**Calculated bulk modulus and shear modulus for crystals that contain cadmium**

For 17 crystals that contain cadmium, PET-OMAD-S calculations in UPET yield the bulk modulus and shear modulus shown in the table.

| crystal | structure | bulk modulus (GPa) | shear modulus (GPa) |
|---|---|---|---|
| Mg3CdTe4 | Cm | 36.7 | 11.7 |
| MgCdTe2 | R3m | 38.0 | 11.1 |
| Mg2ZnCdTe4 | Cm | 38.4 | 13.7 |
| CaMgCdSb2 | P3m1 | 42.3 | 23.9 |
| Na2Cd3Se3S | R3m | 36.6 | 12.7 |
| HfCdAu2Sn2 | R3m | 96.6 | 23.7 |
| Ti2CdPb | Pmmm | 95.0 | 40.0 |
| Cd4Se3S | P-4m2 | 53.3 | 15.0 |
| CdPb4Te2Se3 | Cm | 48.7 | 22.9 |
| In2Cd3Pt3 | Pmm2 | 120.3 | 27.1 |
| Zn3CdHgS5 | R3m | 67.3 | 24.5 |
| Zn3Cd2SeS4 | R3m | 65.2 | 24.2 |
| CdPdF6 | R-3 | 28.3 | 16.2 |
| Mg3CdHgSe4S | Pm | 48.9 | 13.3 |
| RbCdCl3 | cubic perovskite | 35.2 | 15.2 |
| ZnCd4HgTe4Se2 | P3m1 | 44.1 | 14.5 |
| GaCd2AgSe4 | I-42m | 53.3 | 17.2 |

The bulk modulus ranges from 28.3 GPa for CdPdF6 up to 120.3 GPa for In2Cd3Pt3. The bulk modulus and the shear modulus mostly increase together across the table. Mg3CdHgSe4S and CdPdF6 go the other way. Mg3CdHgSe4S has the higher bulk modulus, 48.9 GPa against 28.3 GPa, and still its shear modulus is lower, 13.3 GPa against 16.2 GPa. HfCdAu2Sn2 and Ti2CdPb share almost the same bulk modulus (96.6 GPa, 95.0 GPa) and still differ clearly in shear modulus (23.7 GPa, 40.0 GPa). Whether all of these crystals can be made lies outside what these calculations show, and some of them exist only on paper.